## Band gap and ionisation energy across films with (11-20) faces

Table entries give the band gap and ionisation energy for 19 films with (11-20) faces. These values come from HISS calculations carried out in the unnamed plane-wave code. The crystal structures had been relaxed with HSE06 before these calculations.

```
crystal            crystal structure    film  band gap (eV)  ionisation energy (eV)
ZnTe(11-20)                   P6_422  11.4 Å           1.43                     5.5
Pb5Te3Se2(11-20)                R-3m   8.9 Å           1.61                     5.2
RbGaSbH(11-20)                  P3m1   6.5 Å           1.78                     4.2
InHgPSe(11-20)                   R3m   6.3 Å           2.01                     6.1
ZnInAsSe(11-20)                  R3m  12.5 Å           2.05                     5.9
In4AsP3(11-20)                  P3m1  10.5 Å           2.13                     5.8
SrMg2As2(11-20)                P-3m1  17.6 Å           2.26                     4.8
Al2Ga3SbP4(11-20)                R3m   3.9 Å           2.76                     6.2
ZnAlPS(11-20)                    R3m  13.4 Å           2.93                     6.6
In2O3(11-20)                    R-3c   5.5 Å           3.02                     8.0
Mg2CdHgTe4(11-20)               P3m1   4.6 Å           3.26                     6.3
ZnSe(11-20)                      R3m   6.0 Å           3.51                     6.7
Zn2Cd2SeS3(11-20)                R3m   4.0 Å           3.68                     6.9
ZrZnN2(11-20)                   P3m1   9.8 Å           3.74                     5.2
CuScO2(11-20)                   R-3m   6.4 Å           4.16                     5.5
CoAs2O6(11-20)                 P-31m   4.8 Å           4.57                     9.5
MgTiO3(11-20)                    R3c  10.1 Å           5.33                     8.7
La2MgHfO6(11-20)                 R-3   8.6 Å           5.64                     7.2
SrTa2O6(11-20)                 P-31m   5.3 Å           6.71                     8.4
```

A higher ionisation energy usually goes together with a larger band gap in this table. The tendency does not hold for Al2Ga3SbP4(11-20) and ZrZnN2(11-20): Al2Ga3SbP4(11-20) has the higher ionisation energy, 6.2 eV against 5.2 eV, but a smaller band gap, 2.76 eV against 3.74 eV. The tendency is broken once more by ZnAlPS(11-20) in comparison with CuScO2(11-20). Of the two, ZnAlPS(11-20) shows the higher ionisation energy, 6.6 eV as opposed to 5.5 eV. Its band gap of 2.93 eV is smaller than that of CuScO2(11-20), which is 4.16 eV.